Below are the defect formation energy and maximum gap near the Fermi level for 15 point defects in crystals that contain aluminium. I computed every value with PBEsol in VASP.

```
crystal	crystal structure	defect	defect formation energy (eV)	max. gap near the Fermi level (eV)
Al2AsP	R3m	As-on-P antisite, +1.2% biaxial strain in the (0001) plane, cell of 52 atoms	0.21	1.31
Al5As3P2	Cm	As vacancy (site 1 of 3), cell of 29 atoms	3.92	0.64
Al7Sb3As4	R3m	As-on-Sb antisite (site 3 of 3), cell of 42 atoms	-0.78	0.54
Al2SbAs	P-4m2	Sb-on-As antisite, cell of 32 atoms	0.57	0.69
Zn2Al3GaO8	Cm	Al-on-Zn antisite (site 1 of 2), cell of 28 atoms	-1.95	2.60
AlGa2InO6	R3	Al vacancy, cell of 39 atoms	12.67	2.46
ScAlIn2O6	R3	Sc-on-In antisite (site 1 of 2), cell of 40 atoms	-4.83	3.01
AlGa4InN6	P3m1	Al-on-Ga antisite (site 1 of 4), cell of 36 atoms	-1.72	1.03
Al2SiO5	Pnma	O vacancy (next to 1 Al and 1 Si), cell of 31 atoms	5.62	4.53
AlGaInP3	P3m1	Al-on-Ga antisite (site 1 of 2), cell of 36 atoms	-0.37	0.85
InAlSb2	Pmn2_1	In vacancy, cell of 31 atoms	2.16	0.29
TaAlO4	C2/m	Al vacancy, cell of 35 atoms	13.19	3.68
GaAlAs2	Cm	Al vacancy (site 2 of 3), cell of 23 atoms	3.58	0.58
ScAl2GaN4	Cm	Sc interstitial, cell of 33 atoms	3.99	1.09
AlInAsP	R3m	As-on-In antisite, cell of 28 atoms	1.73	0.67
```

The maximum gap near the Fermi level runs from 0.29 eV for the In vacancy in InAlSb2 up to 4.53 eV for the O vacancy in Al2SiO5. The defect formation energy does not follow the maximum gap near the Fermi level in any obvious way here. Taking only the 5 crystals that contain oxygen, I get a mean maximum gap near the Fermi level of 3.26 eV. The others give 0.77 eV.

Defect energies are for neutral defects, with atoms exchanged with the pure elements.